# Calculated density of states near the Fermi level and Fermi velocity of crystals of space group Cmmm

The table lists density of states near the Fermi level and Fermi velocity for 10 crystals of space group Cmmm, calculated with LDA in FLEUR MaX-R8.1. Structural relaxation used a different method, PBEsol. Mean atomic masses are fixed by the formulas and need no calculation.

| crystal | mean atomic mass (u) | DOS within 0.2 eV of the Fermi level (states/eV per atom) | mean Fermi velocity (×10⁵ m/s) |
|---|---|---|---|
| Ni3Cu | 59.91 | 1.432 | 2.15 |
| Fe2NiPt | 91.37 | 0.723 | 3.69 |
| WSi | 105.96 | 0.571 | 8.22 |
| TiTa | 114.41 | 1.716 | 3.71 |
| WMo3 | 117.92 | 0.610 | 7.22 |
| TaMn | 117.94 | 1.111 | 3.60 |
| WMo | 139.90 | 0.559 | 7.77 |
| AuSn | 157.84 | 0.438 | 11.74 |
| W3Mo | 161.87 | 0.512 | 7.35 |
| TaW | 182.39 | 0.688 | 6.82 |

The Fermi velocity is mostly lower where the density of states near the Fermi level is higher. WSi and W3Mo break the pattern. The density of states near the Fermi level of WSi is higher (0.571 states/eV per atom against 0.512 states/eV per atom), but its Fermi velocity is higher (8.22 ×10⁵ m/s against 7.35 ×10⁵ m/s). A further exception is TiTa against TaMn: its density of states near the Fermi level is higher (1.716 states/eV per atom against 1.111 states/eV per atom), but its Fermi velocity is higher (3.71 ×10⁵ m/s against 3.60 ×10⁵ m/s). The 5 crystals that contain tungsten have a mean density of states near the Fermi level of 0.588 states/eV per atom. The others average 1.084 states/eV per atom. The highest density of states near the Fermi level belongs to TiTa (1.716 states/eV per atom), the lowest to AuSn (0.438 states/eV per atom).